## Point defects in crystals that contain sulfur and their gap between filled and empty levels and maximum shift of a host atom

For 6 point defects in crystals that contain sulfur we ran r2SCAN+rVV10 calculations in the unnamed plane-wave code. The table shows the resulting gap between filled and empty levels and maximum shift of a host atom.

```
crystal        crystal structure                                                                       defect  gap between filled and empty levels (eV)  max. shift of a host atom (Å)
ZnHgSeS                     P3m1                          Zn vacancy (next to 3 S and 1 Se), cell of 31 atoms                                       0.0                           0.17
SnS                         Pnma                                            Li interstitial, cell of 33 atoms                                       0.0                           0.49
Ge2SnSb6Te9S3                 Cm                            Te-on-Sb antisite (site 2 of 4), cell of 42 atoms                                       0.0                           0.30
MoS2                    P6_3/mmc  S interstitial, +0.75% biaxial strain in the (0001) plane, cell of 25 atoms                                       0.5                           1.02
SnS2                   CdI2 type   S interstitial, +1.6% biaxial strain in the (0001) plane, cell of 28 atoms                                       0.8                           1.32
TiSnS4                     P-3m1                                                 Ti vacancy, cell of 23 atoms                                       1.3                           0.80
```

If you compare pairs of crystals, the one with the larger maximum shift of a host atom mostly also has the larger gap between filled and empty levels. Compare the S interstitial in MoS2 with the Ti vacancy in TiSnS4: the S interstitial in MoS2 has a larger maximum shift of a host atom (1.02 Å versus 0.80 Å), and still its gap between filled and empty levels of 0.5 eV is smaller than the 1.3 eV of the Ti vacancy in TiSnS4.